Minimum direct gaps for a set of crystals that contain magnesium

The table below lists the minimum direct gaps of 17 crystals that contain magnesium, as calculated with TPSS in VASP 6.6.1. Prior to these calculations, each crystal structure was relaxed with PBEsol. It should be kept in mind that the mean atomic mass depends only on the formula and is not a computed result. It should be kept in mind that such calculations cannot establish whether every crystal listed can be made. Some are known only on paper.

| crystal | structure | mean atomic mass (u) | minimum direct gap (eV) |
|---|---|---|---|
| MgGeN2 | R3m | 31.24 | 0.302 |
| MgTiSe3 | R-3 | 61.82 | 0.663 |
| MgZnIr4O8 | F-43m | 70.47 | 0.933 |
| MgZnRh4O8 | F-43m | 44.95 | 1.074 |
| Mg2Zn3CdO6 | R3 | 37.76 | 1.319 |
| Mg2Zn2SiGeO8 | Cm | 29.15 | 2.328 |
| MgTe | wurtzite | 75.95 | 2.842 |
| Mg8Se3S5 | P3m1 | 36.98 | 2.910 |
| Mg2ZrGeO6 | Pmm2 | 30.85 | 3.023 |
| Sr2MgWO6 | I4/m | 47.94 | 3.175 |
| Mg3Zn2O5 | I4/mmm | 28.37 | 3.211 |
| LaMg2TaO6 | C2/m | 46.45 | 3.452 |
| MgTiO3 | R-3 | 24.03 | 3.758 |
| Mg2SiO4 | Pbam | 20.10 | 4.758 |
| Mg2SiO4 | P-3m1 | 20.10 | 4.942 |
| MgCO3 | R-3c | 16.86 | 5.840 |
| MgSiO3 | R-3 | 20.08 | 6.259 |

The largest minimum direct gap in the table is found for MgSiO3, at 6.259 eV, and the smallest minimum direct gap for MgGeN2, at 0.302 eV. As a rule, though not without exceptions, the mean atomic mass is lower for those crystals whose minimum direct gap is larger. Exceptions do occur. For MgTe, a minimum direct gap of 2.842 eV is found together with a mean atomic mass of 75.95 u, and for MgGeN2, a minimum direct gap of 0.302 eV together with a mean atomic mass of 31.24 u. Thus MgTe has the larger minimum direct gap, but its mean atomic mass is higher. A second departure from the trend is seen for LaMg2TaO6 and Mg2Zn2SiGeO8. Here the larger minimum direct gap is held by LaMg2TaO6, at 3.452 eV as opposed to 2.328 eV, whereas its mean atomic mass of 46.45 u is higher than the value of 29.15 u calculated for Mg2Zn2SiGeO8.